# Computed values of outward shift of the neighbours, defect formation energy and maximum shift of a host atom: point defects in crystals that contain scandium

Listed below are 9 point defects in crystals that contain scandium with their outward shift of the neighbours, defect formation energy and maximum shift of a host atom, as obtained from PET-OMat-S calculations in UPET 0.3.1.

```
crystal     crystal structure                                      defect  mean outward shift of neighbours (Å)  defect formation energy (eV)  max. shift of a host atom (Å)
Sc2InN3                  C2/m         Sc-on-In antisite, cell of 24 atoms                                  -0.1                          -4.6                           0.08
ScPd3              Cu3Au type         Pd-on-Sc antisite, cell of 32 atoms                                   0.0                          -0.1                           0.02
ScCo2             cubic Laves                Co vacancy, cell of 23 atoms                                   0.0                           2.0                           0.02
MgSc2Ga2               P4/mbm         Mg-on-Sc antisite, cell of 30 atoms                                   0.0                           1.0                           0.04
ScTaInC                 P-6m2                 C vacancy, cell of 31 atoms                                   0.0                           2.9                           0.04
ScP                 rock salt                 P vacancy, cell of 31 atoms                                   0.1                          -0.3                           0.09
Sc3Ga2N5                 C2/m                Ga vacancy, cell of 29 atoms                                   0.2                           4.6                           0.22
Sc4Al3GaN8                 Pm  Al vacancy (site 1 of 3), cell of 31 atoms                                   0.2                           6.6                           0.25
YScO3                     R3c                 Y vacancy, cell of 29 atoms                                   0.3                          12.7                           0.40
```

Where the maximum shift of a host atom is larger, the outward shift of the neighbours is mostly larger as well. Against the trend, the Sc-on-In antisite in Sc2InN3, although its maximum shift of a host atom (0.08 Å) is larger than that of the Pd-on-Sc antisite in ScPd3 (0.02 Å), has an outward shift of the neighbours of -0.1 Å, which is smaller than the 0.0 Å of the Pd-on-Sc antisite in ScPd3. The energies listed are for neutral defects, with the pure elements as the reservoir for exchanged atoms.